## Crystals that contain silicon: density and mean nearest-neighbour distance

We used the unnamed code with r2SCAN+D3(BJ) to calculate the density and mean nearest-neighbour distance of 9 crystals that contain silicon. The table shows the values.

| crystal | density (g/cm³) | mean nearest-neighbour distance (Å) |
|---|---|---|
| WSiGe (Cmmm) | 11.2 | 2.61 |
| MoSi2 (P6_222) | 6.4 | 2.54 |
| SiGe3O8 (C2/m) | 5.9 | 1.82 |
| SiTe2 (P2_1/c) | 4.7 | 2.51 |
| Y2Si2O7 (C2/m) | 4.0 | 1.74 |
| SiGeO4 (P-6m2) | 2.4 | 1.63 |
| SiO2 (P4_12_12) | 2.4 | 1.61 |
| SiO2 (C222_1) | 2.3 | 1.61 |
| SiO2 (I-42d) | 2.3 | 1.61 |

The mean density is 3.2 g/cm³ over the 6 crystals that contain oxygen and 7.4 g/cm³ over the remaining ones. Where the density is higher, the mean nearest-neighbour distance is usually larger too. Compare SiGe3O8 and SiTe2. The density is 5.9 g/cm³ for SiGe3O8 and 4.7 g/cm³ for SiTe2. The mean nearest-neighbour distance of SiGe3O8, 1.82 Å, is nevertheless smaller than that of SiTe2, 2.51 Å.